Calculated formation energy, volume per atom, density and net spin moment per atom for crystals that contain copper

Here you will find calculated values of the formation energy, volume per atom, density and net spin moment per atom for 7 crystals that contain copper. The calculations were done with PBEsol in the unnamed plane-wave code.

| crystal | structure | formation energy (eV/atom) | volume per atom (Å³) | density (g/cm³) | net moment per atom (μB) |
|---|---|---|---|---|---|
| GaCu4AsO8 | I-4m2 | -0.8892 | 11.0 | 5.7 | 0.3 |
| GdY3Cu2O8 | Amm2 | -2.7528 | 12.2 | 6.6 | 0.5 |
| CoCu4 | I4/m | 0.1324 | 11.1 | 9.3 | 0.0 |
| Co7Cu3 | Amm2 | 0.0886 | 10.6 | 9.4 | 1.1 |
| CoNiCu4Ag2 | P4/nmm | 0.2175 | 12.5 | 9.8 | 0.2 |
| CoCu4Ag2Rh | P4/nmm | 0.2267 | 12.9 | 10.1 | 0.2 |
| HfCo2Cu | P3m1 | 0.3102 | 13.4 | 11.2 | 0.8 |

The net spin moment per atom ranges from 0.0 μB for CoCu4 to 1.1 μB for Co7Cu3. Knowing the volume per atom of a crystal in this set does not tell you much about its net spin moment per atom.